**Band gap and effective hole mass of crystals of space group P3m1**

FLEUR calculations with LDA (VWN) gave the band gap and effective hole mass of the 10 crystals of space group P3m1 tabulated below. The structures used here are those relaxed with PBE+D3(BJ).

\begin{tabular}{lrr}
\hline
crystal & band gap (eV) & hole mass (mₑ) \\
\hline
ZrSeS & 0.31 & 0.3 \\
ZrSnSe2S2 & 0.33 & 0.3 \\
Hf3Se2S4 & 0.34 & 0.3 \\
Ga4Te3S & 0.35 & 0.3 \\
PtSnS4 & 0.55 & 1.1 \\
Sn3SeS5 & 0.64 & 0.5 \\
TiPBr & 1.05 & 1.6 \\
Be2AsI & 1.17 & 0.4 \\
Be2PI & 1.42 & 0.5 \\
CaClF & 4.46 & 2.2 \\
\hline
\end{tabular}

The effective hole mass averages 0.5 mₑ among the 6 crystals that contain sulfur and 1.2 mₑ among the others. Effective hole mass and band gap tend to rise together: a larger effective hole mass mostly means a larger band gap. PtSnS4 is an exception: its effective hole mass is larger than that of Be2AsI (1.1 mₑ against 0.4 mₑ), yet its band gap is smaller (0.55 eV against 1.17 eV). Likewise, the effective hole mass of TiPBr is larger than that of Be2PI (1.6 mₑ against 0.5 mₑ), while its band gap is smaller (1.05 eV against 1.42 eV).